For 12 crystals of space group P4mm that contain nickel, the density, elastic constant C13 and Young's modulus are given in the following table. The values were obtained from calculations with MACE-MPA-0 in MACE 0.3.16.

| crystal | density (g/cm³) | C13 (GPa) | Young's modulus (GPa) |
|---|---|---|---|
| Al5NiPt2Ru2 | 9.547 | 171.7 | 179.9 |
| Fe7Co3NiPd3 | 8.820 | 162.7 | 171.7 |
| Co2Ni2PdPt3 | 14.316 | 175.8 | 237.9 |
| CoNiCu2 | 8.866 | 124.7 | 187.4 |
| TiTaNbNi9 | 9.586 | 151.5 | 193.4 |
| Ni2PdSi3 | 6.862 | 114.7 | 148.1 |
| FeCoNi9Pt | 10.107 | 172.5 | 260.2 |
| Fe3Co3Ni4 | 8.551 | 152.0 | 239.7 |
| NiPd2PtSi4 | 8.790 | 123.5 | 164.7 |
| ZnInCdNi | 8.427 | 70.8 | 36.1 |
| NiPtRu2 | 13.813 | 165.9 | 320.4 |
| FeCo2Ni3 | 8.702 | 155.0 | 238.0 |

The density ranges from 6.862 g/cm³ for Ni2PdSi3 to 14.316 g/cm³ for Co2Ni2PdPt3. When the crystals are compared in pairs, the one with the higher density usually also has the higher elastic constant C13.

The trend does not hold everywhere. Compared with FeCo2Ni3, CoNiCu2 has a higher density (8.866 g/cm³ against 8.702 g/cm³), but its elastic constant C13 is lower (124.7 GPa against 155.0 GPa). A second case of this kind is given by TiTaNbNi9 and Fe7Co3NiPd3. The density is 9.586 g/cm³ for TiTaNbNi9 and 8.820 g/cm³ for Fe7Co3NiPd3, so it is higher for TiTaNbNi9. The elastic constant C13, however, is 151.5 GPa for TiTaNbNi9 and 162.7 GPa for Fe7Co3NiPd3, which means that it is lower for TiTaNbNi9. When the mean density is taken separately, 11.315 g/cm³ is obtained for the 5 crystals that contain platinum and 8.545 g/cm³ for the others.